# Calculated minimum direct gap, effective electron mass and mean nearest-neighbour distance of crystals that contain silicon

This table covers 10 crystals that contain silicon. The columns give minimum direct gap, effective electron mass and mean nearest-neighbour distance, calculated with PBEsol in VASP.

```
crystal       structure  minimum direct gap (eV)  electron mass (mₑ)  mean nearest-neighbour distance (Å)
SiO2           P6_3/mmc                    5.471                0.59                                1.610
SiGeO4           P6_3mc                    4.274                0.49                                1.628
ZnSiH2O4             Pm                    3.525                0.36                                1.355
Li2SiPbO4        P3_121                    3.144                0.93                                1.847
SiGeSn2O6            R3                    3.025                0.88                                1.874
Cd2SiH2O5          Imm2                    2.359                0.39                                1.511
InCuSi2O6          C2/c                    1.447                0.77                                1.687
Hf2SiPbO8            Pm                    1.421                0.43                                1.957
MgSiAsP      I2_12_12_1                    1.084                0.34                                2.356
Ag2HgSiTe3S          Cm                    0.313                0.09                                2.451
```

A larger mean nearest-neighbour distance mostly goes with a smaller minimum direct gap. SiO2 does not follow this. Its mean nearest-neighbour distance is larger than that of ZnSiH2O4, 1.610 Å against 1.355 Å. Yet its minimum direct gap is larger: 5.471 eV against 3.525 eV. Ag2HgSiTe3S has the largest mean nearest-neighbour distance in the table, 2.451 Å. The smallest mean nearest-neighbour distance belongs to ZnSiH2O4, with 1.355 Å.